# Density, density of states near the Fermi level and mean nearest-neighbour distance of crystals that contain silicon

Below are 9 crystals that contain silicon. For each one, the table shows the density, density of states near the Fermi level and mean nearest-neighbour distance that come out of our PBE calculations in VASP 6.6.1.

```
crystal     structure  density (g/cm³)  DOS within 0.2 eV of the Fermi level (states/eV per atom)  mean nearest-neighbour distance (Å)
ZrHfSiN3         P3m1            8.861                                                       0.34                               2.0925
LaCo2SiGe        I4mm            7.117                                                       0.84                               2.4766
Nb2MoSi6         Immm            5.769                                                       0.30                               2.6538
HfNbSi4          F222            6.889                                                       0.23                               2.5951
NbSi4C5           R3m            3.920                                                       0.25                               1.9202
Si3Ge4C            Pm            4.192                                                       0.14                               2.2070
Pt4Si3Sn3       P-6m2           10.420                                                       0.33                               2.6191
Pt3IrSi3Ge         Pm           12.549                                                       0.26                               2.4332
ErCo4Si         P-6m2            8.743                                                       1.75                               2.4551
```

Knowing the mean nearest-neighbour distance of a crystal here tells us little about its density. HfNbSi4 and Pt4Si3Sn3 have almost the same mean nearest-neighbour distance, 2.5951 Å and 2.6191 Å, but their density differs clearly: 6.889 g/cm³ against 10.420 g/cm³. These results leave open whether every crystal in the list can be made, and some of them exist only on paper.